Results for crystals with the zinc-blende structure: Debye temperature and Poisson's ratio

This table covers 9 crystals with the zinc-blende structure. Their Debye temperature and Poisson's ratio come from PW91 calculations run in SIESTA 5.4.2.

| crystal | elastic Debye temperature (K) | Poisson's ratio |
|---|---|---|
| HgTe | 128.03 | 0.372 |
| CdSe | 179.13 | 0.361 |
| CdS | 217.69 | 0.361 |
| CdTe | 156.77 | 0.356 |
| MgTe | 193.87 | 0.336 |
| InN | 351.14 | 0.316 |
| InAs | 232.55 | 0.284 |
| InP | 290.28 | 0.277 |
| SiSn | 323.51 | 0.231 |

The highest Poisson's ratio in the table belongs to HgTe, at 0.372, and the lowest to SiSn, at 0.231. Where the Debye temperature is higher, the Poisson's ratio is usually lower. InN and InP run against this tendency: InN has the higher Debye temperature (351.14 K against 290.28 K), yet its Poisson's ratio is higher, 0.316 against 0.277.